Densities across crystals of space group Amm2

Below are PET-MAD-S 1.6 values of densities for 13 crystals of space group Amm2, obtained with UPET. The mean atomic mass requires no calculation beyond the formula.

```
crystal,density (g/cm³),mean atomic mass (u)
KNbO3,4.561,36
PSe2F,3.046,52
Zn3CdS4,4.127,55
AlIn3P4,4.224,62
Al3BSb4,4.533,72
Ga4SbAs2P,5.105,73
SrLaAuSi3,6.114,85
MgCd3Se4,4.993,85
ScNbGa2Sb2,7.245,87
ZnSn5BiAsP2,6.090,100
Zn3CdTe4,5.644,102
HfTaSi,12.373,129
InAu2,14.274,170
```

InAu2 has the highest density (14.274 g/cm³), PSe2F the lowest (3.046 g/cm³). Density and mean atomic mass tend to increase together across the table. One departure: KNbO3 exceeds Zn3CdS4 in density (4.561 g/cm³ against 4.127 g/cm³), while its mean atomic mass of 36 u is lower than the 55 u of Zn3CdS4. Zn3CdS4 has heavier atoms than KNbO3, yet a lower density. The reason is its volume per atom of 22.0 Å³, compared with 13.1 Å³.